## Crystals that contain phosphorus: longitudinal speed of sound, elastic constant C33 and bulk modulus

Listed below are longitudinal speed of sound, elastic constant C33 and bulk modulus of 14 crystals that contain phosphorus. All values were calculated with PET-OMAD-S using UPET 0.3.1.

```
crystal     structure  longitudinal speed of sound (km/s)  C33 (GPa)  bulk modulus (GPa)
NaSrP           P-62m                               4.896       83.3                38.1
MgHfP2           R-3m                               5.076      142.0                90.6
GaIn3As2P2      P-4m2                               4.440       86.5                61.8
K4BeP2           R-3m                               3.890       45.2                17.9
Ta2PC        P6_3/mmc                               5.731      376.1               237.0
AlTlAsP          P3m1                               4.132      124.2                61.1
NbVPC             R3m                               7.292      318.1               212.0
TaP           WC type                               5.532      405.1               198.3
TaNbMoP3          P-6                               6.342      398.7               196.1
InP          wurtzite                               4.662      119.3                63.6
B5Sb2P3           R3m                               7.503      303.9               134.5
Al3In3P2N4       P3m1                               6.063      214.8               115.3
Ca2Mg4Bi3P       P3m1                               3.736       60.9                38.8
Y3Sc2InP6        P3m1                               5.774      143.7                89.1
```

- A higher elastic constant C33 tends to go with a higher longitudinal speed of sound, though not without exceptions.
- TaP and B5Sb2P3 go against this tendency. The elastic constant C33 of TaP is 405.1 GPa and that of B5Sb2P3 is 303.9 GPa, but the longitudinal speed of sound of TaP, 5.532 km/s, is lower than that of B5Sb2P3, 7.503 km/s.
- Of all entries, B5Sb2P3 has the highest longitudinal speed of sound (7.503 km/s) and Ca2Mg4Bi3P the lowest (3.736 km/s).